The table lists 10 crystals of four elements with their mean nearest-neighbour distance and density, calculated with PBE in VASP. The column of mean atomic mass was obtained from the formula alone.

```
crystal      structure  mean nearest-neighbour distance (Å)  mean atomic mass (u)  density (g/cm³)
Al3In2As3N8         Pm                                 1.95                  40.5            5.021
CsLi6BiO6         R-3m                                 2.09                  34.3            4.922
KScZr2O6          Amm2                                 2.10                  36.2            4.172
LiAlSn2O6       P4/mmm                                 2.15                  36.7            4.747
LiHf2AlO6       P4/mmm                                 2.16                  48.7            6.149
Ba2RuSnO6       P4/mmm                                 2.22                  59.0            6.964
Pd16SbPI2          I-4                                 2.51                 105.5           10.200
Al5GaSb2As4         P1                                 2.52                  62.3            4.034
Ta3Nb4W2Mo        Amm2                                 2.78                 137.8           13.137
Cs2InCuCl6       Fm-3m                                 2.79                  65.7            3.923
```

- The mean nearest-neighbour distance of Cs2InCuCl6, 2.79 Å, is the largest mean nearest-neighbour distance in the table. At the other end stands Al3In2As3N8 with 1.95 Å.
- A tendency is seen for the mean nearest-neighbour distance to be larger in crystals whose mean atomic mass is higher.
- An exception is Al3In2As3N8: its mean atomic mass is higher than that of KScZr2O6 (40.5 u against 36.2 u), yet its mean nearest-neighbour distance is smaller (1.95 Å against 2.10 Å).